Crystals of space group P6/mmm: volume per atom and density

We report the volume per atom and density of 7 crystals of space group P6/mmm. The values were obtained from BLYP calculations in the unnamed code. Unlike the other columns, the mean atomic mass was not calculated but taken from the formula.

```
crystal  mean atomic mass (u)  volume per atom (Å³)  density (g/cm³)
Be                          9                  8.11              1.8
Pb                        207                 35.14              9.8
Lu                        175                 29.73              9.8
Mg                         24                 23.95              1.7
Sn                        119                 31.01              6.4
Mn                         55                 11.19              8.2
Rh                        103                 15.28             11.2
```

Across the table, the volume per atom spans from 8.11 Å³ for Be up to 35.14 Å³ for Pb. In most cases, the crystals with the larger volume per atom also have the higher mean atomic mass. Mg and Mn run against this tendency. Mg has the larger volume per atom of the two (23.95 Å³ against 11.19 Å³), yet its mean atomic mass is lower (24 u against 55 u).

Volumes obtained with BLYP are usually slightly larger than measured volumes. As a result, the densities are slightly too low.